Calculated mean nearest-neighbour distances for crystals of space group C2/m that contain oxygen

The table below gives the mean nearest-neighbour distances of 17 crystals of space group C2/m that contain oxygen, calculated with PET-OMat-S in UPET. The column for mean atomic mass needs no calculation, since the formula determines it.

| crystal | mean atomic mass (u) | mean nearest-neighbour distance (Å) |
|---|---|---|
| GaSbO4 | 42.6 | 1.9295 |
| Zn2CuSnO4 | 47.1 | 1.9551 |
| ZrTiZn2O6 | 36.6 | 1.9611 |
| ScAlCu2O4 | 32.9 | 1.8952 |
| Nb2O5 | 38.0 | 1.8834 |
| MoPb2O5 | 73.8 | 1.9888 |
| Sr2CdTeO6 | 51.1 | 2.1014 |
| Li2GaInO4 | 32.8 | 2.0669 |
| ZrSi2GeO8 | 29.0 | 1.8416 |
| TiNbV2O8 | 30.9 | 1.9826 |
| Sn2OF5 | 43.6 | 2.0368 |
| HfSi3O8 | 32.6 | 1.8224 |
| SiSn3O8 | 42.7 | 1.9202 |
| Sr2TaAlO6 | 47.9 | 2.1062 |
| NaAuO2 | 63.0 | 2.1358 |
| V2NiSnO8 | 33.9 | 1.7887 |
| Ca3V2O8 | 26.9 | 1.8681 |

On the whole, the mean nearest-neighbour distance and the mean atomic mass rise together: a larger mean nearest-neighbour distance mostly goes with a higher mean atomic mass. For Li2GaInO4 and SiSn3O8, the relation is reversed. The mean nearest-neighbour distance of Li2GaInO4 is larger (2.0669 Å against 1.9202 Å), but its mean atomic mass is lower (32.8 u against 42.7 u). At 2.1358 Å, the mean nearest-neighbour distance of NaAuO2 is the largest in the set. At the other end is V2NiSnO8, with 1.7887 Å. The calculations do not settle whether these crystals can all be made, and some are purely hypothetical.